The table below lists the bulk modulus, Young's modulus and volume per atom of 10 crystals that contain ruthenium, all calculated with MACE-MPA-0 in MACE.

```
crystal	bulk modulus (GPa)	Young's modulus (GPa)	volume per atom (Å³)
ZnNi3Ru2 (P4/mmm)	211.29	256	12.284
AlNiCuRu (F-43m)	171.96	130	12.539
AlNiRu (Cmcm)	178.03	157	12.919
CoNiIr2Ru4 (P4/mmm)	314.34	453	13.374
TaCoRu2 (P4/mmm)	270.84	299	14.018
CoRu2Si6 (Immm)	175.60	160	14.166
NiRu2Si6 (Immm)	174.50	116	14.378
AlInCoRu (P4mm)	143.04	184	14.427
CoPtRuSi6 (I4mm)	155.63	71	14.726
Pd3RuSi2Ge2 (Pm)	137.51	153	15.250
```

In most cases, a crystal with a higher bulk modulus showed a smaller volume per atom. One case ran the other way: TaCoRu2, with the higher bulk modulus (270.84 GPa against 171.96 GPa for AlNiCuRu), had a volume per atom of 14.018 Å³, larger than the 12.539 Å³ of AlNiCuRu. Mean volume per atom: 13.099 Å³ for the 5 crystals that contain nickel, 14.517 Å³ for the others. Of the crystals in the table, Pd3RuSi2Ge2 had the largest volume per atom (15.250 Å³) and ZnNi3Ru2 the smallest volume per atom (12.284 Å³).